The table lists Debye temperature, volume per atom and shear modulus for 12 crystals that contain cadmium. All values were calculated with PET-OMAD-S in UPET.

```
crystal             elastic Debye temperature (K)  volume per atom (Å³)  shear modulus (GPa)
MgCd (Pmma)                                 204.1                  20.5                   15
Cd4TeS3 (Cm)                                193.4                  26.9                   16
Cd5HgTe6 (P31m)                             147.7                  34.3                   13
Zn6Cd2SeS7 (P3m1)                           293.9                  20.9                   27
Cd4Te3Se (P-43m)                            158.1                  32.7                   13
RbCdSb (P4/nmm)                             150.7                  33.0                   11
Cd2Cu4Sn2Te7S (Cm)                          187.5                  28.3                   18
CdSn2Se2S (P3m1)                            213.1                  24.0                   21
BeCd2TeSe2 (P3m1)                           212.0                  26.0                   20
Cd2AsP3 (C2)                                265.5                  22.4                   25
Cd4SnTe4Se (R3m)                            196.2                  26.7                   22
CdCu2SnSe4 (Aem2)                           194.9                  24.1                   16
```

The trend is positive. A higher Debye temperature usually comes with a higher shear modulus. Not every pair fits. For MgCd, the Debye temperature is 204.1 K, higher than the 187.5 K of Cd2Cu4Sn2Te7S. Its shear modulus of 15 GPa is lower than the 18 GPa of Cd2Cu4Sn2Te7S. At the top of the shear modulus range is Zn6Cd2SeS7, with 27 GPa. At the bottom is RbCdSb, with 11 GPa. These calculations do not show whether all of these crystals can be made. Some exist only on paper.